The following table gives minimum direct gaps for 11 crystals of space group R3m that contain sulfur, as calculated by VASP at the r2SCAN+rVV10 level. Crystal structures were relaxed with PBEsol before these calculations. The mean atomic mass is not a calculated result. It follows from the chemical formula.

```
crystal    mean atomic mass (u)  minimum direct gap (eV)
MgZnSeS                      50                    2.262
Zn4CdS5                      53                    2.127
Zn2SeS                       60                    2.064
Mg2TeS                       52                    1.983
Mg4HgS5                      46                    1.716
Zn4HgS5                      62                    1.367
Zn3CdHgS5                    67                    1.238
GaCuTeS                      73                    0.846
ZnHgS2                       83                    0.796
Zn2TeS                       73                    0.757
ZnHgSeS                      94                    0.239
```

The largest minimum direct gap in the table is that of MgZnSeS (2.262 eV), the smallest that of ZnHgSeS (0.239 eV). A larger minimum direct gap mostly goes with a lower mean atomic mass. One exception: minimum direct gap is 2.127 eV for Zn4CdS5 and 1.716 eV for Mg4HgS5, while mean atomic mass is 53 u for Zn4CdS5 and 46 u for Mg4HgS5, so the mean atomic mass of Zn4CdS5 is higher despite its larger minimum direct gap. The 3 crystals that contain magnesium have a mean minimum direct gap of 1.987 eV. For the others, the mean is 1.179 eV.

Some of these crystals exist only on paper. Calculations of this kind cannot show which of them can be made.